In a series of GPAW calculations with LDA, the densities of states near the Fermi level were determined for 16 crystals that contain tellurium, and the table summarizes the outcome. The structures used here were not relaxed in the present calculations but had previously been relaxed with rev-vdW-DF2. No calculation was needed for the mean atomic mass, which is obtained directly from the chemical formula.

```json
[
  {"crystal": "NbTeSe (P6_3mc)", "DOS within 0.2 eV of the Fermi level (states/eV per atom)": 1.015, "mean atomic mass (u)": 99.83},
  {"crystal": "TaReTe4 (P-6m2)", "DOS within 0.2 eV of the Fermi level (states/eV per atom)": 0.812, "mean atomic mass (u)": 146.26},
  {"crystal": "ReSnTe2S2 (P3m1)", "DOS within 0.2 eV of the Fermi level (states/eV per atom)": 0.718, "mean atomic mass (u)": 104.04},
  {"crystal": "TiPtTe2Se2 (P-3m1)", "DOS within 0.2 eV of the Fermi level (states/eV per atom)": 0.670, "mean atomic mass (u)": 109.35},
  {"crystal": "NbGe2SbTe5 (P3m1)", "DOS within 0.2 eV of the Fermi level (states/eV per atom)": 0.655, "mean atomic mass (u)": 110.88},
  {"crystal": "TaSnTe2S2 (P-6m2)", "DOS within 0.2 eV of the Fermi level (states/eV per atom)": 0.578, "mean atomic mass (u)": 103.16},
  {"crystal": "TiWTeS3 (P3m1)", "DOS within 0.2 eV of the Fermi level (states/eV per atom)": 0.575, "mean atomic mass (u)": 75.91},
  {"crystal": "Ti2PtTe4Se2 (P3m1)", "DOS within 0.2 eV of the Fermi level (states/eV per atom)": 0.510, "mean atomic mass (u)": 106.57},
  {"crystal": "PtWTe2S2 (P3m1)", "DOS within 0.2 eV of the Fermi level (states/eV per atom)": 0.505, "mean atomic mass (u)": 116.37},
  {"crystal": "Cd2TeSe (P4/nmm)", "DOS within 0.2 eV of the Fermi level (states/eV per atom)": 0.362, "mean atomic mass (u)": 107.85},
  {"crystal": "ReWTeS3 (P3m1)", "DOS within 0.2 eV of the Fermi level (states/eV per atom)": 0.359, "mean atomic mass (u)": 98.97},
  {"crystal": "SnPbTeSe2 (R3m)", "DOS within 0.2 eV of the Fermi level (states/eV per atom)": 0.352, "mean atomic mass (u)": 122.29},
  {"crystal": "InGe2SbTe5 (P3m1)", "DOS within 0.2 eV of the Fermi level (states/eV per atom)": 0.343, "mean atomic mass (u)": 113.32},
  {"crystal": "HfMoTe3Se (P3m1)", "DOS within 0.2 eV of the Fermi level (states/eV per atom)": 0.318, "mean atomic mass (u)": 122.70},
  {"crystal": "Te3CS (Cm)", "DOS within 0.2 eV of the Fermi level (states/eV per atom)": 0.260, "mean atomic mass (u)": 85.37},
  {"crystal": "Ca2Zr2Te3Se3 (Amm2)", "DOS within 0.2 eV of the Fermi level (states/eV per atom)": 0.207, "mean atomic mass (u)": 88.23}
]
```

Sorting the crystals by mean atomic mass does not bring their density of states near the Fermi level into any recognizable order. Of all the crystals listed, NbTeSe shows the highest density of states near the Fermi level (1.015 states/eV per atom) and Ca2Zr2Te3Se3 the lowest (0.207 states/eV per atom). Although the mean atomic mass is almost identical for NbTeSe (99.83 u) and ReWTeS3 (98.97 u), their density of states near the Fermi level differs markedly, at 1.015 states/eV per atom against 0.359 states/eV per atom.